Computed minimum direct gap, density and effective electron mass for a set of crystals of four elements

Using VASP with r2SCAN, we calculated the minimum direct gap, density and effective electron mass of 17 crystals of four elements. The table summarizes the values.

| crystal | structure | minimum direct gap (eV) | density (g/cm³) | electron mass (mₑ) |
|---|---|---|---|---|
| LiGa2CuSe4 | I-4 | 1.36 | 4.863 | 0.16 |
| AlAgSeS | I2_12_12_1 | 2.16 | 4.484 | 0.21 |
| SrCaAsCl | Pmmm | 0.46 | 3.463 | 0.24 |
| YScIn2N4 | Pm | 1.61 | 6.763 | 0.26 |
| Cs2CuBiBr6 | Fm-3m | 1.71 | 5.013 | 0.29 |
| MgAlInO4 | R3m | 3.52 | 4.900 | 0.33 |
| KLaSn2O6 | I-42m | 2.42 | 6.392 | 0.33 |
| Sc3Al2InN6 | Amm2 | 1.82 | 4.305 | 0.35 |
| MgSiSnO5 | Amm2 | 3.24 | 4.685 | 0.38 |
| Ba2ZnGe2O7 | P-42_1m | 3.90 | 5.079 | 0.39 |
| NaZnBO3 | C2/c | 3.76 | 4.060 | 0.46 |
| Lu2YAlO6 | R-3 | 4.63 | 7.578 | 0.48 |
| LaYAl2O6 | P2_1/c | 4.00 | 4.739 | 0.51 |
| Hf2SiSnO8 | I-4m2 | 4.18 | 7.376 | 0.58 |
| LaAl2Bi5O12 | Cm | 3.16 | 7.877 | 0.61 |
| SrTi2PbO6 | Amm2 | 2.86 | 6.588 | 0.77 |
| La2ScAl3O9 | P-3m1 | 2.61 | 5.839 | 0.90 |

The effective electron mass ranges from 0.16 mₑ for LiGa2CuSe4 to 0.90 mₑ for La2ScAl3O9. In most cases, a larger effective electron mass goes together with a larger minimum direct gap. Compare La2ScAl3O9 and Ba2ZnGe2O7: the effective electron mass is larger for La2ScAl3O9 (0.90 mₑ as opposed to 0.39 mₑ), yet the minimum direct gap of La2ScAl3O9 is smaller, at 2.61 eV against 3.90 eV. Of the crystals in the table, 11 contain oxygen. Their mean effective electron mass is 0.52 mₑ, while the remaining crystals average 0.25 mₑ.